Table of lattice parameter c and density for crystals of space group P-6 that contain selenium

The lattice parameter c and density in this table belong to 8 crystals of space group P-6 that contain selenium and result from calculations with PBE in GPAW 26.7.0.

```
crystal    c (Å)  density (g/cm³)
ZnW6SiSe6   4.60           10.153
CdW6PbSe6   4.52            9.934
CdW6SnSe6   4.56            9.925
CaHgPbSe3   4.51            5.197
BaHgPbSe3   5.09            5.086
CaHgSnSe3   4.42            4.734
CaHgGeSe3   4.44            4.668
Ba2CuSe3    4.89            3.940
```

If you sort by lattice parameter c, the densities come out with no clear pattern.